The table below collects the elastic constant C12 and Debye temperature for 10 crystals of space group P4mm. Every value comes from a PET-OMat-S calculation carried out in UPET.

| crystal | C12 (GPa) | elastic Debye temperature (K) |
|---|---|---|
| ReMoO6 | 210.2 | 540.77 |
| Al3CoNiIr | 133.9 | 469.66 |
| ZrHf2MoN4 | 265.3 | 449.33 |
| TiAlCoNi | 120.2 | 435.36 |
| CoNi2IrSi8 | 99.0 | 386.50 |
| Co2NiCu4Pt | 89.3 | 370.29 |
| CoNi3Pt4 | 173.7 | 315.03 |
| Zr2TaWN2 | 178.7 | 308.89 |
| Ta2CuRu | 193.6 | 306.97 |
| MnCoPt6 | 171.0 | 277.73 |

The elastic constant C12 is highest for ZrHf2MoN4, with 265.3 GPa, and lowest for Co2NiCu4Pt, with 89.3 GPa. There is no evident connection between the elastic constant C12 and the Debye temperature of the crystals listed here. Averaged over the 6 crystals that contain cobalt, the elastic constant C12 is 131.2 GPa. For the remaining crystals the mean is 211.9 GPa.